Crystals that contain gallium: volume per atom and density of states near the Fermi level

The volume per atom and density of states near the Fermi level given here for 10 crystals that contain gallium are computed values. They come from PBEsol+D3(BJ) calculations carried out with GPAW.

```
crystal	volume per atom (Å³)	DOS within 0.2 eV of the Fermi level (states/eV per atom)
Ga4C (P-43m)	15.447	0.3
Li2GaAu (F-43m)	13.943	0.3
GaSe (P6_3/mmc)	23.231	0.4
Li2Ga (Cmcm)	14.227	0.2
GaInSe2 (P4/mmm)	21.547	0.4
GaBi (zinc blende)	30.524	0.1
GaInTe2 (P4/mmm)	25.711	0.4
LiGa3 (Cu3Au type)	15.357	0.3
Ga3BiSbP (P3m1)	25.890	0.1
GaSbP2 (P-4m2)	23.596	0.5
```

No clear trend links the density of states near the Fermi level to the volume per atom here.